## Results for crystals of space group P3: band gap and formation energy

Calculations were carried out with Quantum ESPRESSO 7.5 at the PBEsol level for 8 crystals of space group P3. The band gap and formation energy obtained are listed below. The mean atomic mass was determined from the formula of each crystal, not from the calculations.

```json
[
  {"crystal": "La6Ag2SiGeS14", "band gap (eV)": 1.8, "mean atomic mass (u)": 66.6, "formation energy (eV/atom)": -1.63},
  {"crystal": "Li2MgPbAsPO8", "band gap (eV)": 4.3, "mean atomic mass (u)": 34.2, "formation energy (eV/atom)": -2.08},
  {"crystal": "Mg4Ta2O9", "band gap (eV)": 0.0, "mean atomic mass (u)": 40.2, "formation energy (eV/atom)": -2.61},
  {"crystal": "Ta2NbC3", "band gap (eV)": 0.0, "mean atomic mass (u)": 81.8, "formation energy (eV/atom)": -0.14},
  {"crystal": "AlGa4InN6", "band gap (eV)": 1.8, "mean atomic mass (u)": 42.1, "formation energy (eV/atom)": -0.66},
  {"crystal": "Ta2Nb3VN6", "band gap (eV)": 0.0, "mean atomic mass (u)": 64.6, "formation energy (eV/atom)": -1.31},
  {"crystal": "Pd6Si2Ge", "band gap (eV)": 0.0, "mean atomic mass (u)": 85.3, "formation energy (eV/atom)": -0.69},
  {"crystal": "Hf3Ru3BiAs2", "band gap (eV)": 0.0, "mean atomic mass (u)": 133.1, "formation energy (eV/atom)": -0.55}
]
```

Crystals with a higher mean atomic mass tend to have a higher formation energy as well. Not every pair fits. For La6Ag2SiGeS14 the mean atomic mass is 66.6 u and the formation energy is −1.63 eV/atom. For AlGa4InN6 they are 42.1 u and −0.66 eV/atom. The formation energy of La6Ag2SiGeS14 is lower, although its mean atomic mass is higher. The extremes of the formation energy are given by Ta2NbC3 with −0.14 eV/atom at the upper end and by Mg4Ta2O9 with −2.61 eV/atom at the lower end.